Calculated with rev-vdW-DF2 in CP2K, the band gap, mean nearest-neighbour distance and density of 8 crystals of space group I-4m2 are collected in the table below. The column of mean atomic mass needs no calculation, since it follows from the formula.

| crystal | band gap (eV) | mean nearest-neighbour distance (Å) | density (g/cm³) | mean atomic mass (u) |
|---|---|---|---|---|
| TiGeO4 | 2.5 | 1.92 | 4.5 | 31 |
| Al3AsP2 | 1.5 | 2.40 | 2.8 | 36 |
| Al2GaAs3 | 1.1 | 2.48 | 4.1 | 58 |
| ZrHfS4 | 0.2 | 2.52 | 4.8 | 66 |
| Sc2GeTe4 | 0.2 | 2.90 | 5.5 | 96 |
| AlIn2Bi2P | 0.0 | 2.71 | 5.9 | 118 |
| CdHg4Se5 | 0.0 | 2.70 | 7.1 | 131 |
| AlGa2As2N | 0.0 | 2.27 | 4.8 | 55 |

Where the density is higher, the band gap is usually smaller. An exception is Sc2GeTe4 against AlGa2As2N: Sc2GeTe4 has the higher density of the two (5.5 g/cm³ against 4.8 g/cm³), yet its band gap of 0.2 eV is larger than that of AlGa2As2N (0.0 eV).